Crystals of space group Pmmn: calculated minimum optical phonon frequency, lattice thermal conductivity at 300 K and volume per atom

For each of 6 crystals of space group Pmmn, we calculated the minimum optical phonon frequency, lattice thermal conductivity at 300 K and volume per atom with r2SCAN, using the unnamed plane-wave code.

```
crystal  min. optical phonon at Γ (cm⁻¹)  lattice thermal conductivity at 300 K (W/(m K))  volume per atom (Å³)
ScAlN2                             122.8                                             11.4                   9.9
YScN2                              120.6                                             10.2                  13.0
ScInN2                             117.5                                             12.7                  12.0
V2O5                                66.0                                              6.3                  12.7
Nb2O5                               39.3                                              9.7                  14.0
Ta2O5                               26.9                                             12.7                  13.8
```

Sorting the table by volume per atom shows the minimum optical phonon frequency mostly decreasing as the volume per atom increases. Compare YScN2 and ScInN2. The volume per atom of YScN2 (13.0 Å³) is larger than that of ScInN2 (12.0 Å³), but the minimum optical phonon frequency of YScN2 (120.6 cm⁻¹) is higher than that of ScInN2 (117.5 cm⁻¹). The 3 crystals that contain oxygen have a mean volume per atom of 13.5 Å³, compared with 11.6 Å³ for the rest. Of all the crystals in the table, Nb2O5 has the largest volume per atom (14.0 Å³) and ScAlN2 has the smallest volume per atom (9.9 Å³). The volume per atom shows no consistent direction down the group in V2O5 12.7 Å³, Nb2O5 14.0 Å³, Ta2O5 13.8 Å³.